# Point defects in crystals that contain magnesium compared by change in volume per atom and distance to the site's neighbours

This table covers 11 point defects in crystals that contain magnesium. It shows change in volume per atom and distance to the site's neighbours. Each value is a SevenNet-l3i5 result from SevenNet.

```
crystal     crystal structure                                             defect  change in volume (%)  mean distance to neighbours (Å)
BaMg2P2O8                 R-3                                           12.5% As                  1.05                            1.723
MgGa3Ni4                 R-3m                         Si-doped, cell of 32 atoms                 -0.37                            2.405
Mg2Zn3CdO6                 Cm                                           11.1% Ga                 -0.09                            1.900
GdMgGa                  P-62m                                           11.1% Si                 -0.77                            3.004
MgSiO3                   Imm2                                           16.7% Al                  2.94                            1.900
MgO                 rock salt                          N-doped, cell of 54 atoms                  0.60                            2.110
MgO2                     Pa-3                                            6.25% B                  3.42                            1.303
KMgSb                  P6_3mc                         Te-doped, cell of 24 atoms                  0.24                            2.866
MgHgS2                    R3m  7.14% N, +1.5% biaxial strain in the (0001) plane                 -1.52                            2.113
Mg4Se3S                   R3m                         Cl-doped, cell of 32 atoms                 -0.38                            2.662
MgTi2O5                  Cmcm                          S-doped, cell of 48 atoms                  2.12                            2.389
```

Crystals with a larger distance to the site's neighbours mostly have a smaller change in volume per atom. The trend is not strict. Te-doped KMgSb goes against this. Its distance to the site's neighbours is larger than that of MgHgS2 with 7.14% N, 2.866 Å against 2.113 Å. Yet its change in volume per atom is larger: 0.24 % against -1.52 %. The largest distance to the site's neighbours belongs to GdMgGa with 11.1% Si (3.004 Å). The smallest distance to the site's neighbours belongs to MgO2 with 6.25% B (1.303 Å).